Gathered in the table are 16 point defects in crystals that contain silicon, together with their outward shift of the neighbours and maximum shift of a host atom as calculated with GPAW using PBEsol.

\begin{tabular}{lrrrr}
\hline
crystal & crystal structure & defect & mean outward shift of neighbours (Å) & max. shift of a host atom (Å) \\
\hline
SnSiO4 & Cmmm & Sn vacancy, cell of 23 atoms & 0.11 & 0.4 \\
SiGe2 & P3m1 & Ge-on-Si antisite (site 4 of 4), cell of 48 atoms & 0.04 & 0.0 \\
Ti2SiGe & Pmmm & Ge-on-Si antisite, cell of 32 atoms & 0.02 & 0.1 \\
NbSiP & P4/nmm & P vacancy, cell of 23 atoms & 0.01 & 0.1 \\
BaSrSi4 & I-4m2 & Sr vacancy, cell of 29 atoms & -0.02 & 0.1 \\
SiPbC2 & P3m1 & Pb vacancy (site 2 of 3), cell of 35 atoms & -0.08 & 0.2 \\
Si3Ge3N8 & P-6 & Si-on-Ge antisite, cell of 28 atoms & -0.08 & 0.1 \\
SiGeO4 & Cmmm & O vacancy (next to 1 Ge and 2 Si), −1.5\% biaxial strain in the (001) plane, cell of 23 atoms & -0.17 & 0.7 \\
Si2GeSn & P3m1 & Si-on-Sn antisite, cell of 36 atoms & -0.17 & 0.2 \\
MoSiC2 & P-4m2 & C vacancy, cell of 31 atoms & -0.19 & 0.3 \\
Si2GeC & R3m & C-on-Si antisite (3-fold site), cell of 28 atoms & -0.22 & 0.7 \\
Si3Ge2 & Cm & Ge vacancy (next to 4 Si), cell of 29 atoms & -0.29 & 0.3 \\
Si3Ge5 & Pmm2 & Ge vacancy (site 2 of 4), +0.75\% biaxial strain in the (100) plane, cell of 31 atoms & -0.33 & 0.4 \\
SiGe & Imm2 & Ge vacancy, +1.2\% biaxial strain in the (110) plane, cell of 31 atoms & -0.36 & 0.5 \\
SiGe4 & Imm2 & Ge vacancy (site 3 of 5), cell of 29 atoms & -0.53 & 1.0 \\
SiSn & zinc blende & Sn vacancy, cell of 31 atoms & -0.70 & 0.7 \\
\hline
\end{tabular}

On the whole, the outward shift of the neighbours and the maximum shift of a host atom move in opposite directions: where the outward shift of the neighbours is larger, the maximum shift of a host atom is usually smaller. A counterexample is provided by the Sn vacancy in SnSiO4, whose outward shift of the neighbours is larger than that of the Si-on-Ge antisite in Si3Ge3N8 (0.11 Å against -0.08 Å) while its maximum shift of a host atom is larger (0.4 Å against 0.1 Å). At one end of the range of outward shifts of the neighbours stands the Sn vacancy in SnSiO4 with 0.11 Å, at the other the Sn vacancy in SiSn with -0.70 Å.